We begin with a table of 11 crystals that contain titanium and their density of states near the Fermi level and Fermi velocity. The values come from calculations with LDA, carried out in Elk. The crystal structures were relaxed beforehand with PBE, a different method from the one used for these values. The column with the mean atomic mass is not calculated. Its values follow from the formula of each crystal.

```
crystal   structure  mean atomic mass (u)  DOS within 0.2 eV of the Fermi level (states/eV per atom)  mean Fermi velocity (×10⁵ m/s)
TiW            Cmmm                 115.9                                                       1.42                           4.015
HfTi3          Pmmm                  80.5                                                       1.72                           2.715
ZrTiGe2       P-6m2                  71.1                                                       0.23                           3.669
TiGe2        I4/mmm                  64.4                                                       0.94                           4.125
TiAlCu2        P4mm                  50.5                                                       0.66                           3.568
TiAlCoNi       P4mm                  48.1                                                       0.99                           2.513
TiNbN2        P-6m2                  42.2                                                       0.47                           3.608
TiSi      rock salt                  38.0                                                       0.31                           3.416
Ti2PN        P4/mmm                  35.2                                                       0.58                           5.121
TiN       rock salt                  30.9                                                       0.42                           7.061
TiC       rock salt                  29.9                                                       0.15                           5.524
```

Crystals with a higher density of states near the Fermi level tend to have a higher mean atomic mass as well. Ti2PN and ZrTiGe2 are one example that goes against this tendency. Ti2PN has the higher density of states near the Fermi level (0.58 states/eV per atom against 0.23 states/eV per atom), but its mean atomic mass is lower: 35.2 u against 71.1 u. The density of states near the Fermi level ranges from 0.15 states/eV per atom for TiC to 1.72 states/eV per atom for HfTi3.